How single layers compare in band gap, mean nearest-neighbour distance and ionisation energy

Using the unnamed code and r2SCAN+rVV10, we calculated the band gap, mean nearest-neighbour distance and ionisation energy for 15 single layers, and the table shows the results.

```
crystal      band gap (eV)  mean nearest-neighbour distance (Å)  ionisation energy (eV)
BP                     1.1                                 1.85                     5.3
NiBr2                  1.8                                 2.54                     6.6
SnTe                   0.9                                 2.89                     4.2
ZrSnS4                 0.6                                 2.56                     6.9
MnPS3                  0.9                                 2.15                     5.7
BAs                    1.0                                 1.94                     5.1
Sc2CCl2                1.2                                 2.43                     6.2
Hf4PtTeSeS8            0.3                                 2.52                     5.3
BSb                    0.4                                 2.14                     4.7
MnSb2F12               2.8                                 1.91                     8.4
BN                     5.2                                 1.44                     6.0
ZnWO4                  4.0                                 1.84                     7.9
PdN2O6                 2.0                                 1.33                     7.3
Li3ScGa2S6             2.8                                 2.34                     7.2
HgSO4                  2.8                                 1.59                     7.6
```

Look down the table and a trend appears: crystals whose ionisation energy is higher usually have a band gap that is larger. Compare PdN2O6 with BN. PdN2O6 has a higher ionisation energy, 7.3 eV against 6.0 eV, and still its band gap, at 2.0 eV, is smaller than that of BN, at 5.2 eV. ZrSnS4 and BP break the pattern too: ZrSnS4 has the higher ionisation energy (6.9 eV against 5.3 eV), yet its band gap is smaller than that of BP (0.6 eV against 1.1 eV).